This table contains 9 crystals with the rock-salt structure. Their lattice parameter a and bulk modulus were computed in SIESTA with PW91.

```
crystal  a (Å)  bulk modulus (GPa)
TiN      4.257              278.01
HfN      4.547              273.86
BAs      4.660              125.12
SnO      5.141               98.37
KF       5.404               29.77
ZrSi     5.407              115.31
ZrAs     5.487              122.73
YS       5.533               94.58
PbSe     6.248               46.90
```

For PbSe a lattice parameter a of 6.248 Å was obtained, the largest in the set, and for TiN one of 4.257 Å, the smallest. Where the bulk modulus is higher, the lattice parameter a is mostly smaller. An exception is found in ZrAs and SnO: the bulk modulus of ZrAs is higher (122.73 GPa against 98.37 GPa), yet its lattice parameter a is larger (5.487 Å against 5.141 Å). A further exception is found for YS and KF: the bulk modulus of YS is higher (94.58 GPa against 29.77 GPa), yet its lattice parameter a is larger (5.533 Å against 5.404 Å).